### Crystals of space group P31m: calculated band gaps

For 9 crystals of space group P31m, the band gaps were calculated with PBEsol using FLEUR, and the values are given below. It should be kept in mind that the mean atomic mass is given by the formula alone.

```
crystal	band gap (eV)	mean atomic mass (u)
Si5GeC6	2.2	23.76
Al5GaN6	3.7	24.06
Si5SnC6	2.3	27.60
ScAl2Ga3N6	2.7	32.68
Si5PbC6	2.0	34.97
Mg3SeS2	3.0	36.00
Zn3SiGe2C3S3	1.4	41.81
ScAl2In3N6	1.3	43.95
Al6SbAs3P2	1.6	47.53
```

Crystals with a larger band gap tend to have a lower mean atomic mass. An exception is found in Mg3SeS2 and Si5GeC6: the band gap of Mg3SeS2 is larger (3.0 eV against 2.2 eV), yet its mean atomic mass is higher (36.00 u against 23.76 u). For Al5GaN6 a band gap of 3.7 eV was obtained, the largest in the set, and for ScAl2In3N6 one of 1.3 eV, the smallest. The band gap does not change in one direction along the series Si5GeC6 2.2 eV, Si5SnC6 2.3 eV, Si5PbC6 2.0 eV, in which a single element is replaced by the next one down its group.

It is known that band gaps from PBEsol are usually smaller than those measured.